### Calculated change in volume per atom and distance to the site's neighbours of point defects in crystals that contain lead

This section collects change in volume per atom and distance to the site's neighbours for 8 point defects in crystals that contain lead. The values are results of MACE-MPA-0 calculations carried out with MACE 0.3.16.

| crystal | crystal structure | defect | change in volume (%) | mean distance to neighbours (Å) |
|---|---|---|---|---|
| Sn2PbSe2S | P3m1 | 12.5% Bi | 0.8 | 2.9609 |
| GePb3C2 | P3m1 | 12.5% B | 0.6 | 2.3080 |
| Hf3Pb3N8 | Imm2 | O-doped, cell of 28 atoms | 0.3 | 2.3159 |
| PbSe | rock salt | S-doped, cell of 32 atoms | −0.6 | 3.0561 |
| Rh3Pb2Se2 | R-3m | As-doped, cell of 28 atoms | −1.1 | 2.6350 |
| GePb2C | P-4m2 | 25% P | −1.4 | 2.6772 |
| PbF2 | R-3m | 25% Bi, −3% biaxial strain in the (111) plane | −2.2 | 2.3866 |
| Pb2SeS | C2/m | 25% Al | −9.6 | 2.6186 |

In this table, the distance to the site's neighbours and the change in volume per atom show no clear relation to each other.